This table gives the minimum direct gap and effective hole mass for 15 crystals of four elements. The values come from calculations with mBJ, done in VASP 6.6.1. All structures had first been relaxed with PBEsol. The mean atomic mass is not a result of the calculations. It follows from the formula.

| crystal | structure | mean atomic mass (u) | minimum direct gap (eV) | hole mass (mₑ) |
|---|---|---|---|---|
| Ge4PbTe2Se3 | R3m | 99.0 | 0.533 | 0.1 |
| ZnHgTeSe | P3m1 | 118.1 | 0.566 | 0.2 |
| Al2GaSb2P | P3m1 | 66.4 | 0.799 | 0.2 |
| ZnSnTeSe | P3m1 | 97.7 | 1.588 | 0.4 |
| Mg4ZnSnO6 | P2/m | 31.4 | 1.606 | 1.7 |
| Al2Ga2InN5 | R3m | 37.8 | 1.898 | 0.8 |
| Si2GeSn3N8 | Imm2 | 42.6 | 1.910 | 0.9 |
| K2Ag2TeSe | P4mm | 83.4 | 1.958 | 0.7 |
| AlGaAg2O4 | C2/m | 47.1 | 2.530 | 1.3 |
| CdCo2SnO6 | R3 | 44.5 | 3.031 | 3.1 |
| HfSnPb2O6 | P4/mmm | 80.8 | 3.681 | 0.6 |
| ScAl2GaO6 | I-42m | 26.5 | 3.828 | 1.8 |
| GaInB2N4 | I-4 | 32.8 | 3.850 | 1.2 |
| Mg3ScGaO6 | R3m | 25.8 | 4.659 | 1.7 |
| Mg2SiSnO6 | R3 | 29.1 | 5.440 | 2.6 |

Crystals with a higher mean atomic mass mostly have a smaller effective hole mass. There are exceptions. CdCo2SnO6 does not fit the pattern when set beside Mg4ZnSnO6. Its mean atomic mass is higher (44.5 u against 31.4 u). Its effective hole mass is larger (3.1 mₑ against 1.7 mₑ).

If only the 7 crystals that contain oxygen are counted, the mean effective hole mass is 1.8 mₑ. The other crystals give a mean of 0.6 mₑ. The effective hole mass ranges from 0.1 mₑ for Ge4PbTe2Se3 to 3.1 mₑ for CdCo2SnO6.